Maximum gap near the Fermi level and distance to the site's neighbours of zinc-doped crystals

Each row of the table belongs to one of 13 zinc-doped crystals and shows its maximum gap near the Fermi level and distance to the site's neighbours, as the unnamed code calculates them with r2SCAN+rVV10.

| crystal | crystal structure | defect | max. gap near the Fermi level (eV) | mean distance to neighbours (Å) |
|---|---|---|---|---|
| ScAlGaInO6 | R3 | Zn-doped, cell of 40 atoms | 3.457 | 2.0601 |
| GeO2 | P3_121 | Zn-doped, cell of 27 atoms | 3.185 | 1.8710 |
| In2Si2O7 | Fd-3m | Zn-doped, cell of 44 atoms | 2.713 | 1.9151 |
| Mg2AlAgTe4 | I-42m | Zn-doped, cell of 40 atoms | 2.260 | 2.6319 |
| HgCN2 | P2_1/c | Zn-doped, cell of 32 atoms | 2.241 | 1.9819 |
| BaBBiS4 | P-1 | Zn-doped, cell of 42 atoms | 1.912 | 2.1934 |
| AlIn3P4 | P-42m | Zn-doped, −2.4% biaxial strain in the (001) plane, cell of 32 atoms | 1.670 | 2.3650 |
| CuBSe2 | I-42d | Zn-doped, cell of 40 atoms | 1.603 | 2.4256 |
| CdSiP2 | I-42d | Zn-doped, cell of 32 atoms | 1.591 | 2.3388 |
| YGa2N3 | P3m1 | Zn-doped, cell of 24 atoms | 1.410 | 2.0649 |
| SrYCuSe3 | Cmcm | Zn-doped, cell of 36 atoms | 1.389 | 2.4495 |
| CuHClF | R3m | Zn-doped, −1% biaxial strain in the (0001) plane, cell of 32 atoms | 1.225 | 2.6141 |
| Sc2Ge2Te5 | P-3m1 | Zn-doped, cell of 36 atoms | 0.738 | 3.2660 |

Of all entries, Zn-doped Sc2Ge2Te5 has the largest distance to the site's neighbours, at 3.2660 Å, and Zn-doped GeO2 the smallest distance to the site's neighbours, at 1.8710 Å. Crystals with a larger maximum gap near the Fermi level mostly have a smaller distance to the site's neighbours.

The tendency does not hold for Zn-doped Mg2AlAgTe4 and Zn-doped YGa2N3. Although Zn-doped Mg2AlAgTe4 has a larger maximum gap near the Fermi level (2.260 eV against 1.410 eV), its distance to the site's neighbours is larger than that of Zn-doped YGa2N3 (2.6319 Å against 2.0649 Å). Compare Zn-doped Mg2AlAgTe4 and Zn-doped HgCN2: the maximum gap near the Fermi level is 2.260 eV and 2.241 eV, nearly equal, while the distance to the site's neighbours is 2.6319 Å and 1.9819 Å. On average, the distance to the site's neighbours is 1.9487 Å for the 3 crystals that contain oxygen and 2.4331 Å for the rest.